This table collects calculated minimum direct gap, electron affinity and ionisation energy for 13 films with (100) faces. The method throughout is PBE, and the program is SIESTA 5.4.2. All structures were first relaxed with LDA. Only then were the listed properties calculated, with a different method.

```
crystal          crystal structure    film  minimum direct gap (eV)  electron affinity (eV)  ionisation energy (eV)
SiPbO4(100)                 Pmn2_1   6.0 Å                    0.409                     7.0                    7.38
HfTiO4(100)                P-42_1m   7.0 Å                    2.756                     4.7                    7.35
ZrTiO4(100)                   P2_1  14.5 Å                    2.504                     4.5                    7.00
Ga2O3(100)                    C2/m  11.8 Å                    2.383                     4.5                    6.91
CsPbBr3(100)                I4/mcm   7.9 Å                    2.608                     3.1                    5.72
LiAgS(100)                    Cmcm   4.5 Å                    2.539                     3.0                    5.41
B3SbAs2(100)                  Imm2   3.5 Å                    1.483                     4.0                    5.09
In5SbAs2P2(100)              I-4m2   8.6 Å                    0.913                     3.7                    4.59
SnPb4Se5(100)               I4/mmm   4.3 Å                    1.447                     3.2                    4.55
Ti2Ni2SiGe(100)             Pmn2_1   3.6 Å                    0.180                     4.1                    4.23
Sc2InN3(100)                  C2/m   9.5 Å                    0.177                     3.7                    3.88
Mg3Zn2O5(100)                 C2/m  17.1 Å                    0.163                     3.6                    3.80
K2NiAs2(100)                  Cmcm   6.4 Å                    0.505                     0.7                    1.24
```

Broadly, the electron affinity follows the ionisation energy: a higher ionisation energy mostly goes with a larger electron affinity. One exception is CsPbBr3(100). Its ionisation energy is higher than that of Ti2Ni2SiGe(100) (5.72 eV against 4.23 eV), yet its electron affinity is smaller (3.1 eV against 4.1 eV). Of the crystals listed, SiPbO4(100) has the highest ionisation energy, at 7.38 eV, and K2NiAs2(100) has the lowest ionisation energy, at 1.24 eV.